Computed band gap and formation energy across crystals that contain selenium

For 8 crystals that contain selenium, band gap and formation energy were computed with CP2K at the PBE level and are collected below. Mean atomic mass is derived from composition, not from the calculations.

```json
[
  {"crystal": "ZnHgSe2", "structure": "P6_3mc", "band gap (eV)": 0.0, "mean atomic mass (u)": 105.98, "formation energy (eV/atom)": -0.44},
  {"crystal": "La4Se3", "structure": "R-3m", "band gap (eV)": 0.0, "mean atomic mass (u)": 113.22, "formation energy (eV/atom)": -1.62},
  {"crystal": "Cd4Te2SeS", "structure": "P4/mmm", "band gap (eV)": 0.0, "mean atomic mass (u)": 101.98, "formation energy (eV/atom)": -0.33},
  {"crystal": "GaIn3Te2Se2", "structure": "F222", "band gap (eV)": 0.0, "mean atomic mass (u)": 103.42, "formation energy (eV/atom)": -0.33},
  {"crystal": "CoPdSeO", "structure": "R3m", "band gap (eV)": 0.0, "mean atomic mass (u)": 65.08, "formation energy (eV/atom)": -0.29},
  {"crystal": "Zr2HfSe6", "structure": "Immm", "band gap (eV)": 0.0, "mean atomic mass (u)": 92.75, "formation energy (eV/atom)": -1.03},
  {"crystal": "Hg2SeS", "structure": "Cm", "band gap (eV)": 0.0, "mean atomic mass (u)": 128.05, "formation energy (eV/atom)": -0.19},
  {"crystal": "Zr2HfNbSe8", "structure": "Pmm2", "band gap (eV)": 0.0, "mean atomic mass (u)": 90.47, "formation energy (eV/atom)": -0.90}
]
```

The tabulated values show no consistent link between formation energy and mean atomic mass.